For 9 films that contain sodium, the electron affinity, ionisation energy and band gap were calculated with PBEsol using VASP. The results are given in the table below. The geometries used here were taken from earlier relaxations with PBE.

| crystal | crystal structure | film | electron affinity (eV) | ionisation energy (eV) | band gap (eV) |
|---|---|---|---|---|---|
| NaMgAs(001) | P4/nmm | 21.6 Å | 2.080 | 3.0 | 0.94 |
| NaSrP(10-10) | P-62m | 20.0 Å | 2.087 | 2.7 | 0.61 |
| Na5La3Lu2O10(110) | – | 8 Å, Lu at the surface | 2.283 | 4.4 | 2.10 |
| Na2LaLuS4(010) | C2/m | 10.1 Å | 2.689 | 4.7 | 2.05 |
| NaBiO2(001) | C2/c | 9.6 Å | 2.742 | 4.6 | 1.86 |
| Na2Au2TeSe(010) | Amm2 | 9.3 Å | 3.238 | 5.2 | 1.96 |
| NaS(10-10) | P-62m | 11.1 Å | 3.557 | 3.8 | 0.22 |
| RbNaTiF6(110) | F-43m | 9.0 Å | 4.162 | 8.3 | 4.15 |
| Na3AsS4(001) | P-42_1c | 18.0 Å | 4.293 | 5.9 | 1.60 |

The band gap ranged from 0.22 eV for NaS(10-10) to 4.15 eV for RbNaTiF6(110). The band gap tended to be larger where the ionisation energy was higher, with some exceptions. An exception was Na3AsS4(001), whose ionisation energy of 5.9 eV exceeded the 4.4 eV of Na5La3Lu2O10(110), while its band gap of 1.60 eV was smaller than the 2.10 eV of Na5La3Lu2O10(110).